### Crystals of space group C2/m: mean nearest-neighbour distance and formation energy

Using PET-OMat-S in UPET 0.3.1, the mean nearest-neighbour distance and formation energy were calculated for 10 crystals of space group C2/m, and the results are tabulated below.

| crystal | mean nearest-neighbour distance (Å) | formation energy (eV/atom) |
|---|---|---|
| Ti2W3 | 2.7169 | -0.05 |
| SrZrAl8 | 2.7517 | -0.14 |
| Ge3Sn2Se5 | 2.8120 | -0.29 |
| Hf4CdPt | 2.9421 | -0.38 |
| HfNbAl6 | 2.7395 | -0.40 |
| Co3Ni2Si10 | 2.3149 | -0.44 |
| Ta2VC3 | 2.1666 | -0.55 |
| Hf2W2N5 | 2.1125 | -1.00 |
| Zr2CN | 2.3127 | -1.42 |
| Sc2S3 | 2.5645 | -1.92 |

Where the mean nearest-neighbour distance is larger, the formation energy is mostly higher too. Compare Hf4CdPt with Ti2W3: the mean nearest-neighbour distance is 2.9421 Å against 2.7169 Å, so larger for Hf4CdPt, while the formation energy of Hf4CdPt is lower, -0.38 eV/atom against -0.05 eV/atom.